# Cadmium-doped crystals: calculated change in volume per atom, distance to the site's neighbours and substitution energy

This memo covers 9 cadmium-doped crystals. Their change in volume per atom, distance to the site's neighbours and substitution energy come from PBEsol calculations run in VASP and are given in the table that follows.

```
crystal,crystal structure,defect,change in volume (%),mean distance to neighbours (Å),substitution energy (eV)
LuSc3N4,R-3m,"Cd-doped, cell of 32 atoms",1.13,2.37,6.365
Ni3Sn,P6_3/mmc,"Cd-doped, cell of 24 atoms",-0.03,2.63,1.193
GaAlAs2,P3m1,"Cd-doped, cell of 36 atoms",0.93,2.59,1.114
Ta6ZnNi,Pm-3,"Cd-doped, cell of 32 atoms",0.97,2.92,0.855
In3SbAs2,Cm,"Cd-doped, cell of 24 atoms",-0.48,2.66,0.585
LuAl3,P6_3/mmc,"Cd-doped, cell of 24 atoms",1.07,2.97,0.413
GaInSbP,Pm,"Cd-doped, cell of 32 atoms",-0.89,2.67,0.226
Ni3Pb2S2,R-3m,"Cd-doped, cell of 28 atoms",-1.16,2.80,0.037
Ag3Sb,Pmm2,"Cd-doped, cell of 32 atoms",0.76,3.03,-0.036
```

The highest substitution energy in the table belongs to Cd-doped LuSc3N4, and the lowest substitution energy belongs to Cd-doped Ag3Sb. In most rows, a larger distance to the site's neighbours is paired with a lower substitution energy. Treat this as a tendency, not a rule. Cd-doped Ta6ZnNi and Cd-doped GaInSbP go against this tendency. The distance to the site's neighbours of Cd-doped Ta6ZnNi (2.92 Å) is larger than that of Cd-doped GaInSbP (2.67 Å), yet its substitution energy (0.855 eV) is higher than the substitution energy of Cd-doped GaInSbP (0.226 eV).